### Crystals of space group P-31m, calculated longitudinal speed of sound, transverse speed of sound and density

The table lists the longitudinal speed of sound, transverse speed of sound and density of 11 crystals of space group P-31m, calculated with MACE-MPA-0 in MACE.

\begin{tabular}{lrrr}
\hline
crystal & longitudinal speed of sound (km/s) & transverse speed of sound (km/s) & density (g/cm³) \\
\hline
W2N & 4.861 & 2.283 & 16.842 \\
AuPdSn2 & 3.299 & 1.452 & 10.106 \\
Fe7Ni2 & 4.621 & 1.935 & 8.016 \\
LiGaPb2O6 & 5.065 & 2.627 & 7.886 \\
LiInPb2O6 & 4.906 & 2.595 & 7.763 \\
LiAlPb2O6 & 5.301 & 2.831 & 7.623 \\
Cr2N & 7.683 & 3.979 & 6.988 \\
HgAs2O6 & 5.183 & 2.399 & 6.799 \\
PbAs2O6 & 5.268 & 2.894 & 6.271 \\
ScGa2In3Cu6O12 & 5.690 & 2.732 & 5.784 \\
CaRu2O6 & 4.785 & 2.521 & 4.701 \\
\hline
\end{tabular}

The transverse speed of sound mostly follows the longitudinal speed of sound, being higher in crystals whose longitudinal speed of sound is higher. Against this, HgAs2O6 has a higher longitudinal speed of sound than LiInPb2O6 (5.183 km/s against 4.906 km/s) but a lower transverse speed of sound (2.399 km/s against 2.595 km/s).